## Point defects in crystals that contain lithium: substitution energy, change in volume per atom and distance to the site's neighbours

Listed below are the substitution energy, change in volume per atom and distance to the site's neighbours of 16 point defects in crystals that contain lithium. All values were obtained from PET-OMAD-S calculations in UPET.

```
crystal     crystal structure                                                               defect  substitution energy (eV)  change in volume (%)  mean distance to neighbours (Å)
Li2PtOsO6                 R-3                                            V-doped, cell of 40 atoms                    -4.423                 -1.51                           1.8664
LiOsO3                   R-3c                                           Re-doped, cell of 40 atoms                    -2.350                 -0.13                           1.8943
Na2LiSbO4               P-6m2   In-doped, −1% biaxial strain in the (0001) plane, cell of 32 atoms                    -0.843                  3.23                           2.0579
Li15Si4                 I-43d                                           Ge-doped, cell of 38 atoms                    -0.444                  0.25                           2.7426
LiGeBO4                   I-4  Mg-doped, −1.2% biaxial strain in the (001) plane, cell of 56 atoms                    -0.276                  0.57                           1.9823
LiBe2GePb              P4/nmm                                           As-doped, cell of 30 atoms                    -0.095                  0.68                           2.3630
Li3Ag                P6_3/mmc                                           Mg-doped, cell of 24 atoms                    -0.081                  0.84                           2.8982
Li2CdGeSe4              I-42m                                           In-doped, cell of 40 atoms                     0.096                  0.27                           2.6281
LiZnSb                 P6_3mc                                           In-doped, cell of 24 atoms                     0.485                  3.04                           2.9180
Li2CuP               P6_3/mmc                                           Mg-doped, cell of 32 atoms                     0.511                  1.13                           2.6871
LiH                 rock salt                                           Mg-doped, cell of 54 atoms                     0.566                  1.72                           1.9610
LiInSn           half-Heusler                                           Pb-doped, cell of 24 atoms                     0.591                  1.66                           2.9867
Li2AlGa2Ge                 Cm                                           Pb-doped, cell of 24 atoms                     0.632                  3.95                           2.8636
Li4Ag2PbBi                R3m                                           In-doped, cell of 32 atoms                     0.877                  2.26                           2.9323
LiPdPt6                P4/mmm                                           Cd-doped, cell of 32 atoms                     0.977                  1.69                           2.7751
LiZrAlPd                F-43m                                           Na-doped, cell of 32 atoms                     1.567                  1.20                           2.8010
```

With 1.567 eV, the substitution energy of Na-doped LiZrAlPd is the highest in the set. With -4.423 eV, that of V-doped Li2PtOsO6 is the lowest. Crystals with a higher substitution energy tend to have a larger distance to the site's neighbours, although not without exception. An exception is Mg-doped LiH: its substitution energy is higher than that of Ge-doped Li15Si4 (0.566 eV against -0.444 eV), yet its distance to the site's neighbours is smaller (1.9610 Å against 2.7426 Å). Grouping the table by whether the crystals contain oxygen gives a mean substitution energy of -1.973 eV for those 4 crystals and 0.473 eV for the others. The pure elements serve as the reference for exchanged atoms, and all defects are neutral.